Crystals that contain sulfur compared by minimum direct gaps

The table lists the minimum direct gaps of 13 crystals that contain sulfur, calculated with HSE06 in VASP 6.6.1. The geometries come from a prior relaxation with PBE. Mean atomic masses are taken from the formulas, not from the calculations.

| crystal | structure | minimum direct gap (eV) | mean atomic mass (u) |
|---|---|---|---|
| TiSO | half-Heusler | 1.33 | 31.98 |
| Sc3BePS4 | P-43m | 2.12 | 33.68 |
| MgCu2S2 | P-4m2 | 1.41 | 43.10 |
| Cu2HgSiS4 | I-4 | 1.85 | 60.50 |
| LaCuSO | P4/nmm | 2.99 | 62.63 |
| ZnCd3S4 | P-43m | 2.29 | 66.36 |
| LuHS | P4/nmm | 1.25 | 69.35 |
| ZrHf3S8 | P-4m2 | 1.56 | 73.60 |
| ZnCd3Se2S2 | P3m1 | 1.73 | 78.08 |
| Hf4SN4O | Cm | 4.31 | 81.80 |
| Cd3HgSe2S2 | P3m1 | 0.94 | 94.99 |
| InAgTeS | P1 | 0.80 | 95.59 |
| CdPbS2 | P3m1 | 2.62 | 95.93 |

Across these crystals, the mean atomic mass varies without a clear dependence on the minimum direct gap.